# Point defects in crystals that contain carbon: calculated distance to the site's neighbours, density of states near the Fermi level and change in volume per atom

This table summarises the distance to the site's neighbours, density of states near the Fermi level and change in volume per atom of 8 point defects in crystals that contain carbon. Each value comes from an HSE06 calculation run in the unnamed code.

| crystal | crystal structure | defect | mean distance to neighbours (Å) | DOS within 0.4 eV of the Fermi level (states/eV per atom) | change in volume (%) |
|---|---|---|---|---|---|
| Sc2C | CdI2 type | 25% Ge | 2.57 | 0.601 | 11.0 |
| NbC | rock salt | S-doped, cell of 54 atoms | 2.44 | 0.299 | 1.7 |
| HfC | rock salt | 12.5% F | 2.42 | 0.191 | 0.7 |
| GaMo2C | P6_3/mmc | W-doped, cell of 32 atoms | 2.09 | 0.441 | 0.1 |
| Si6GeC | R3m | Ga-doped, cell of 32 atoms | 2.30 | 0.103 | -0.2 |
| Zr5Ga2C3 | R-3m | Ta-doped, cell of 30 atoms | 2.31 | 0.238 | -1.2 |
| Zr5C3N2 | R-3m | Ti-doped, cell of 30 atoms | 2.25 | 0.194 | -1.3 |
| Y8C3N | R-3m | 12.5% Hf | 2.21 | 0.520 | -4.1 |

- Sc2C with 25% Ge tops the table for change in volume per atom with 11.0 %, while Y8C3N with 12.5% Hf comes last with -4.1 %.
- Sorting the table by distance to the site's neighbours shows the change in volume per atom generally increasing as well, with some exceptions.
- Ta-doped Zr5Ga2C3 and W-doped GaMo2C go against this tendency. Ta-doped Zr5Ga2C3 has the larger distance to the site's neighbours (2.31 Å against 2.09 Å), yet its change in volume per atom is smaller (-1.2 % against 0.1 %).